Here we compare 9 point defects in crystals that contain silicon. For each, the table gives the maximum atomic spin moment and gap between filled and empty levels. These were calculated with r2SCAN, using the unnamed plane-wave code.

```
crystal  crystal structure                                      defect  max. spin moment of an atom (μB)  gap between filled and empty levels (eV)
BaSi2                 Pnma                  Ag-doped, cell of 24 atoms                               0.1                                      0.00
SiC               wurtzite                  Li-doped, cell of 72 atoms                               0.4                                      0.00
CdSiAs2              I-42d                  Ge-doped, cell of 32 atoms                               0.2                                      0.13
HfSiO4            I4_1/amd                  Zn-doped, cell of 48 atoms                               0.3                                      0.13
SiGe3O8               P2/m  Ge vacancy (site 2 of 2), cell of 47 atoms                               0.7                                      0.23
Bi2SiO5             Cmc2_1                  Ga-doped, cell of 32 atoms                               0.2                                      0.26
Mg2SiO4              P-3m1                   B-doped, cell of 42 atoms                               0.3                                      0.54
MgSiN2              Pna2_1                                    12.5% Sb                               0.2                                      0.72
SiO2                  C2/c                  Br-doped, cell of 36 atoms                               0.1                                      2.18
```

The gap between filled and empty levels does not follow the maximum atomic spin moment in any clear way. Neither rises nor falls with the other.